The densities of states near the Fermi level given here for 9 crystals of two elements are results of PBE calculations run in CP2K. The crystal structures had been relaxed beforehand with a different method, LDA. The mean atomic mass column is derived from the formula, not from the calculations.

```
crystal  structure  DOS within 0.2 eV of the Fermi level (states/eV per atom)  mean atomic mass (u)
Ag2F     CdI2 type                                                        0.1                 78.25
ZrSi2         Fddd                                                        0.3                 49.13
TaSi2       P6_222                                                        0.4                 79.04
Ti2N      I4_1/amd                                                        0.4                 36.58
TiAg        P4/nmm                                                        0.5                 77.87
NbO2        rutile                                                        0.5                 41.63
Co2Si     P6_3/mmc                                                        0.8                 48.65
Ti3Pb     P6_3/mmc                                                        1.1                 87.70
MnFe3        P-6m2                                                        1.2                 55.62
```

Sorting by the density of states near the Fermi level gives no clear order in the mean atomic mass.